Calculations with Quantum ESPRESSO 7.5 at the PBEsol level furnish the maximum atomic spin moment and work function of the 14 films that contain silicon collected in the following table.

| crystal | crystal structure | film | max. spin moment of an atom (μB) | work function (eV) |
|---|---|---|---|---|
| Co5W4Si6(110) | – | 9 Å, W at the surface | 0.1 | 5.1 |
| HfTa2V2Si4(001) | – | 13 Å, V at the surface | 0.7 | 5.1 |
| Co5Si3Ge2(101) | P4/mmm | 10.8 Å | 0.7 | 4.9 |
| MnFeCoSi(110) | – | 8 Å, Fe at the surface | 2.8 | 4.9 |
| Mn3Si(110) | Fm-3m | 7.9 Å | 1.9 | 4.9 |
| MnCoNiSi(110) | – | 8 Å, Ni at the surface | 3.4 | 4.8 |
| NiMoSi(110) | half-Heusler | 7.8 Å | 0.5 | 4.8 |
| Mn2NiSi(100) | I-4m2 | 5.4 Å | 3.5 | 4.6 |
| Al2Fe3Si3(100) | P-1 | 8.4 Å | 1.5 | 4.5 |
| VNi2RuSi4(110) | – | 8 Å, V at the surface | 1.2 | 4.5 |
| MnCoSi(100) | Pnma | 8.4 Å | 3.3 | 4.1 |
| HfCoSi(110) | half-Heusler | 6.1 Å | 0.0 | 4.1 |
| V2Ni3Si4(111) | – | 9 Å, V at the surface | 1.1 | 4.0 |
| LaMnSi(100) | P4/nmm | 10.0 Å | 2.0 | 2.9 |

No crystal in the table exceeds Mn2NiSi(100) in maximum atomic spin moment (3.5 μB), and none falls below HfCoSi(110) (0.0 μB). As far as these crystals are concerned, the work function and the maximum atomic spin moment seem to vary independently.